# Crystals that contain oxygen compared by band gaps

This entry covers 9 crystals that contain oxygen. Their band gaps come from LDA calculations run in GPAW. Before these calculations, all structures had been relaxed with r2SCAN. The mean atomic mass needs no calculation, since the formula alone fixes it.

```
crystal    structure  mean atomic mass (u)  band gap (eV)
Y2TaNbO8          P2                  48.3            3.5
ZrSnPb2O6       Pmm2                  72.0            2.6
Li2MoGeO6        R-3                  27.8            2.3
ZrTi3O8         C222                  30.2            2.2
Ca2ScSbO6     P4/mmm                  34.3            1.6
BaSn2PbO6       Pmm2                  67.8            0.9
Y4S3O3          P2/m                  50.0            0.7
SrZrO2           R3m                  52.7            0.3
BaGa2SnO6     P4/mmm                  49.1            0.0
```

The largest band gap belongs to Y2TaNbO8, and the smallest to BaGa2SnO6. No clear link between the band gap and the mean atomic mass shows up in these results.